This table holds mean nearest-neighbour distance and electron affinity for 16 films that contain gallium, each obtained from PBE calculations run in VASP.

| crystal | crystal structure | film | mean nearest-neighbour distance (Å) | electron affinity (eV) |
|---|---|---|---|---|
| Al2GaP3(100) | I-4m2 | 7.8 Å | 2.3498 | 4.260 |
| AlGaSbAs(11-20) | R3m | 4.2 Å | 2.4874 | 3.738 |
| AlGa4As5(11-20) | R3m | 4.1 Å | 2.4262 | 3.662 |
| Ga2In3As3P2(11-20) | R3m | 8.4 Å | 2.4901 | 3.979 |
| Ga3SbAs2(010) | Imm2 | 6.3 Å | 2.5247 | 4.534 |
| AlGa4P5(100) | I-4 | 17.4 Å | 2.3796 | 3.447 |
| AlGaIn2N4(010) | Cm | 6.7 Å | 1.9368 | 4.455 |
| AlGa2N3(010) | Imm2 | 14.3 Å | 1.9066 | 3.875 |
| AlGaO3(11-20) | R3c | 9.9 Å | 1.8695 | 4.929 |
| Al2Ga3Sb5(11-20) | R3m | 6.6 Å | 2.6886 | 4.612 |
| Al2GaAsP2(010) | Imm2 | 5.9 Å | 2.3840 | 4.916 |
| GaIn2As2P(11-20) | P3m1 | 8.4 Å | 2.5219 | 4.009 |
| NbGaO4(100) | Cmmm | 9.8 Å | 1.9150 | 6.634 |
| GaAlSb2(010) | Cm | 8.8 Å | 2.6828 | 3.950 |
| Al6Ga4Sb5As5(100) | – | 8 Å, Sb at the surface | 2.4983 | 3.987 |
| GaInAs2(11-20) | R3m | 6.3 Å | 2.5284 | 4.500 |

Al2Ga3Sb5(11-20) has the largest mean nearest-neighbour distance in the table, 2.6886 Å, and AlGaO3(11-20) the smallest, 1.8695 Å. In this set, electron affinity shows no clear dependence on mean nearest-neighbour distance. The mean nearest-neighbour distance barely differs between AlGa2N3(010) (1.9066 Å) and NbGaO4(100) (1.9150 Å). The electron affinity does: 3.875 eV against 6.634 eV.